**Computed formation energy and effective hole mass for crystals that contain titanium**

The formation energy and effective hole mass shown here for 7 crystals that contain titanium come from PBE+D3(BJ) calculations run in the unnamed plane-wave code. The mean atomic mass is taken from the formula rather than from the calculations.

```
crystal      structure  mean atomic mass (u)  formation energy (eV/atom)  hole mass (mₑ)
TiPbN2            P3m1                    71                     −0.4626           0.478
TiSi4Sn3S16      I-4m2                    43                     −0.6007           1.071
TiSn3SeS7           Cm                    59                     −0.6786           0.657
Ti3Si4SnS16      I-4m2                    37                     −0.7913           1.097
TiAsCl            P3m1                    53                     −0.9239           1.630
Ti3Br5ClF6          C2                    46                     −2.3460           1.204
Ti3Br4Cl2F6       C2/m                    43                     −2.3669           1.510
```

There is a general tendency here: the effective hole mass is mostly smaller where the formation energy is higher. Not every pair fits. The formation energy of TiSi4Sn3S16 is higher than that of TiSn3SeS7 (−0.6007 eV/atom against −0.6786 eV/atom), and still the effective hole mass of TiSi4Sn3S16 is larger (1.071 mₑ against 0.657 mₑ). For the 3 crystals that contain chlorine, the mean formation energy comes to −1.8789 eV/atom. The remaining crystals average −0.6333 eV/atom. The highest formation energy in the table belongs to TiPbN2, at −0.4626 eV/atom, and the lowest formation energy belongs to Ti3Br4Cl2F6, at −2.3669 eV/atom.